### Density and volume per atom of crystals that contain tellurium

The table below lists the density and volume per atom of 12 crystals that contain tellurium, all calculated with MACE-MPA-0 in MACE 0.3.16.

<table>
<tr><th>crystal</th><th>structure</th><th>density (g/cm³)</th><th>volume per atom (Å³)</th></tr>
<tr><td>Ge4Bi3SbTe10</td><td>Pm</td><td>6.4</td><td>33.4</td></tr>
<tr><td>Ca2GaCuTe4</td><td>I-42m</td><td>4.1</td><td>36.4</td></tr>
<tr><td>LiInTeSe</td><td>P3m1</td><td>5.5</td><td>24.7</td></tr>
<tr><td>Zn2TeSe</td><td>Cm</td><td>5.2</td><td>26.7</td></tr>
<tr><td>Cd5Te2Se3</td><td>R-3m</td><td>6.8</td><td>25.7</td></tr>
<tr><td>Li2ZrTeO6</td><td>R3</td><td>4.8</td><td>11.3</td></tr>
<tr><td>Zn3CdTe2Se2</td><td>Pm</td><td>5.3</td><td>28.1</td></tr>
<tr><td>ZnBeTeSe</td><td>P3m1</td><td>5.0</td><td>23.3</td></tr>
<tr><td>ThSbTe</td><td>P4/nmm</td><td>8.9</td><td>30.0</td></tr>
<tr><td>GaTlTeSe</td><td>Ima2</td><td>6.5</td><td>30.5</td></tr>
<tr><td>HgSbTe2</td><td>P-6m2</td><td>6.3</td><td>38.3</td></tr>
<tr><td>Sc3Zr2HfFeTe2</td><td>Pm</td><td>6.9</td><td>21.5</td></tr>
</table>

Of all the crystals here, ThSbTe has the highest density (8.9 g/cm³), while Ca2GaCuTe4 has the lowest (4.1 g/cm³). Knowing the density of a crystal here tells you little about its volume per atom, since the two show no clear connection. To obtain the density, divide the mean atomic mass by the volume per atom. If the mass is given in u and the volume in Å³, a factor of 1.6605 converts the result to g/cm³. Averaged over the 3 crystals that contain antimony, the density comes to 7.2 g/cm³, compared with 5.6 g/cm³ for the rest of the table.